This brief covers 17 crystals that contain niobium. For each, it gives formation energy and density. The values come from SevenNet-l3i5 calculations run in SevenNet.

```
crystal     structure  formation energy (eV/atom)  density (g/cm³)
NbVW2            C2/m                       -0.05           13.341
TiNbMo2          P2/m                       -0.12            8.354
NbW3Si6Ge2       C2/m                       -0.29            9.188
Ta3NbAl4       I4/mmm                       -0.30            9.197
Nb2WCN2         P-6m2                       -0.44           10.177
NbMoTe2Se2       P2/m                       -0.47            6.282
HfNb2C3          C2/m                       -0.72            9.414
Nb4AsP3          Pmm2                       -0.91            6.725
ZrNbCN         P4/mmm                       -1.11            7.338
BaNb2PbO6      P4/mmm                       -2.34            7.353
SrNb2PbO6      P4/mmm                       -2.35            6.955
Li3Ta2NbO9      P-3m1                       -2.50            5.450
Na2TaNbO6         R-3                       -2.53            5.609
HfNbSi2O8          P2                       -2.67            5.692
TaNbO5             Cm                       -2.69            5.827
Ta3NbO10           Cm                       -2.76            6.635
SrNbO3         P4/mbm                       -2.76            5.569
```

Sorting by formation energy roughly sorts by density too. The crystals with a higher formation energy mostly show a higher density. Li3Ta2NbO9 and Ta3NbO10 form an exception. Li3Ta2NbO9 has a higher formation energy (-2.50 eV/atom against -2.76 eV/atom). Its density is lower all the same (5.450 g/cm³ against 6.635 g/cm³). For density, NbVW2 leads with 13.341 g/cm³. Li3Ta2NbO9 comes last with 5.450 g/cm³.

The results do not establish that every crystal can be made. Some exist only on paper.